Calculated values of lattice parameter a and formation energy for crystals of space group P-6m2 that contain selenium

For 9 crystals of space group P-6m2 that contain selenium, the lattice parameter a and formation energy were calculated with rev-vdW-DF2 using VASP 6.6.1. The results are given in the table below. Unlike the other columns, the mean atomic mass was derived from the chemical formula rather than from the calculations. Not all of the crystals considered here are known to be accessible in practice, since some exist only on paper, and calculations of this kind do not settle the question.

| crystal | mean atomic mass (u) | a (Å) | formation energy (eV/atom) |
|---|---|---|---|
| NbTlTe2Se2 | 118.4 | 3.7931 | −0.10 |
| NbGaTe2Se2 | 96.0 | 3.6510 | −0.25 |
| NbInTe2Se2 | 103.5 | 3.7457 | −0.27 |
| PtMoSe4 | 101.2 | 3.3809 | −0.27 |
| VWTe2Se2 | 108.0 | 3.4398 | −0.37 |
| NbAlTe2Se2 | 88.8 | 3.6295 | −0.41 |
| NbMoTe2Se2 | 100.3 | 3.4938 | −0.57 |
| TaW3Se8 | 113.7 | 3.3398 | −0.61 |
| TiMoSe4 | 76.6 | 3.3829 | −0.84 |

- In most cases, a higher formation energy was accompanied by a larger lattice parameter a.
- For PtMoSe4 and NbMoTe2Se2, the relation was reversed: PtMoSe4 had the higher formation energy (−0.27 eV/atom, compared with −0.57 eV/atom), yet its lattice parameter a (3.3809 Å) was smaller than that of NbMoTe2Se2 (3.4938 Å).
- In the series NbAlTe2Se2 3.6295 Å, NbGaTe2Se2 3.6510 Å, NbInTe2Se2 3.7457 Å, NbTlTe2Se2 3.7931 Å, where only one element changed down a group, the lattice parameter a increased at each step.
- The lattice parameter a ranged from 3.3398 Å for TaW3Se8 to 3.7931 Å for NbTlTe2Se2.
- For the 5 crystals that contain niobium, the lattice parameter a averaged 3.6626 Å. The other crystals averaged 3.3859 Å.